## Films that contain aluminium: electron affinity, ionisation energy and minimum direct gap

The following table reports calculated electron affinity, ionisation energy and minimum direct gap for 19 films that contain aluminium. The calculations were made with PBE0@PBE, and GPAW 26.7.0 was used throughout. All structures used here were first relaxed with PBE.

```
crystal           crystal structure    film  electron affinity (eV)  ionisation energy (eV)  minimum direct gap (eV)
AlGa2As2P(11-20)               P3m1   6.0 Å                    4.34                   6.029                     1.95
AlB2P3(110)                  Cmc2_1  10.3 Å                    3.51                   5.904                     3.02
Al3BP4(010)                      Cm   9.3 Å                    3.39                   6.266                     2.98
Al3PN2(110)                  Cmc2_1  10.1 Å                    2.78                   6.582                     4.21
AlBN2(11-20)                   P3m1   7.2 Å                    1.83                   6.200                     4.39
GaAlN2(11-20)                  P3m1   6.3 Å                    2.98                   7.108                     4.13
Al2Ga3As5(100)                 Imm2   4.1 Å                    3.10                   6.175                     3.07
Al2GaInN4(010)                   Cm   6.5 Å                    3.43                   6.811                     3.38
YAl2InN4(11-20)                P3m1   5.1 Å                    2.82                   5.329                     2.52
AlGa2As3(010)                  Imm2  12.2 Å                    3.55                   5.833                     2.56
AlGaO3(11-20)                   R-3   4.9 Å                    4.09                   8.505                     4.42
GaAlP2(11-20)                  P3m1   3.9 Å                    3.15                   6.740                     3.70
Al2GaSb3(11-20)                P3m1   4.4 Å                    3.15                   5.714                     2.60
AlGa4As5(100)                   I-4  18.2 Å                    3.10                   5.050                     2.09
HfAlN2F(11-20)                P-6m2  11.6 Å                    2.70                   5.150                     2.45
AlGa2InP4(010)                   Cm   4.0 Å                    3.07                   6.474                     3.54
Al2InSb3(11-20)                P3m1   9.0 Å                    3.43                   5.439                     2.36
Al3Ga2As2P3(100)               Imm2   7.9 Å                    3.60                   6.228                     2.63
AlGaInAs3(010)                 Imm2   4.2 Å                    3.26                   5.992                     2.73
```

As a rule, the ionisation energy and the minimum direct gap rise together in this table, although individual crystals may depart from this. An exception is found in Al2GaInN4(010) and AlBN2(11-20). The ionisation energy of Al2GaInN4(010) is higher (6.811 eV against 6.200 eV), but its minimum direct gap, at 3.38 eV, is smaller than that of AlBN2(11-20), at 4.39 eV. The same irregularity appears in the comparison of AlGa2As2P(11-20) with YAl2InN4(11-20). Here the ionisation energy of AlGa2As2P(11-20) (6.029 eV) is higher than that of YAl2InN4(11-20) (5.329 eV), and yet the minimum direct gap of AlGa2As2P(11-20) is smaller, 1.95 eV against 2.52 eV. The values of minimum direct gap lie between 1.95 eV, found for AlGa2As2P(11-20), and 4.42 eV, found for AlGaO3(11-20). Al3BP4(010) and AlBN2(11-20) have nearly the same ionisation energy (6.266 eV and 6.200 eV) but clearly different values of minimum direct gap (2.98 eV and 4.39 eV).